A table of density and formation energy for crystals that contain chlorine

We calculated the density and formation energy of 14 crystals that contain chlorine with PET-MAD-S 1.6, using UPET. The table shows the results. The column for mean atomic mass follows from the formula of each crystal and does not depend on the calculations.

| crystal | structure | density (g/cm³) | mean atomic mass (u) | formation energy (eV/atom) |
|---|---|---|---|---|
| Au4NCl | I-4m2 | 12.504 | 139.6 | 0.5338 |
| BaHfGeCl | R3m | 6.594 | 106.0 | -0.9590 |
| Cd2PCl | P3m1 | 4.350 | 72.8 | -0.5163 |
| Cs2Pb2Br3Cl3 | P4mm | 4.336 | 102.6 | -1.6869 |
| Cs2BrCl | P4mm | 4.191 | 95.3 | -2.1981 |
| CaHgCl3 | R3c | 4.040 | 69.4 | -1.7230 |
| Cs2SnPbBrCl5 | I4mm | 3.880 | 84.9 | -1.6869 |
| NaAsNCl | R3m | 3.805 | 36.8 | -0.3922 |
| LiAgCl3 | R3c | 3.465 | 44.2 | -1.1203 |
| CsMgCl3 | P6_3/mmc | 3.063 | 52.7 | -2.2942 |
| K2TiCl6 | Fm-3m | 2.378 | 37.6 | -2.0951 |
| Li2BrCl | P3m1 | 2.367 | 32.3 | -1.9546 |
| K2MgCl4 | I4/mmm | 2.133 | 34.9 | -2.2387 |
| Rb5PCl2 | P4/mmm | 1.978 | 66.2 | -1.1389 |

Crystals with a higher density mostly have a higher mean atomic mass as well. Compared with Rb5PCl2, NaAsNCl has a higher density (3.805 g/cm³ against 1.978 g/cm³) but a lower mean atomic mass (36.8 u against 66.2 u), which runs against the trend. The atoms of Rb5PCl2 take up more room than those of NaAsNCl, at 55.5 Å³ against 16.1 Å³. This is why Rb5PCl2 is the less dense of the two, even though its atoms are heavier. The density ranges from 1.978 g/cm³ for Rb5PCl2 to 12.504 g/cm³ for Au4NCl. A similar density does not mean a similar mean atomic mass here: Cs2SnPbBrCl5 and NaAsNCl have 3.880 g/cm³ and 3.805 g/cm³, but 84.9 u and 36.8 u.